Volume per atom and density across crystals of space group Pm

These are calculated values, not measured ones: volume per atom and density for 7 crystals of space group Pm, computed with GFN1-xTB using tblite 0.8.0.

| crystal | volume per atom (Å³) | density (g/cm³) |
|---|---|---|
| In6SbAsP4 | 27.86 | 5.01 |
| Ge5Sn3 | 27.20 | 5.49 |
| Ge11Sn5 | 26.82 | 5.39 |
| Si5Sn2Pb | 26.49 | 4.58 |
| Al3GaIn4As2P6 | 24.05 | 4.08 |
| AlGa5As6 | 23.66 | 4.83 |
| AlGaInBP4 | 20.10 | 3.58 |

There is a tendency for the density to be higher where the volume per atom is larger. Compare In6SbAsP4 with Ge5Sn3: at 27.86 Å³ against 27.20 Å³, the volume per atom of In6SbAsP4 is larger, while its density of 5.01 g/cm³ is lower than the 5.49 g/cm³ of Ge5Sn3. Mean atomic mass in u divided by volume per atom in Å³, times 1.6605, gives the density in g/cm³. The mean volume per atom is 22.60 Å³ among the 3 crystals that contain gallium and 27.09 Å³ among the others.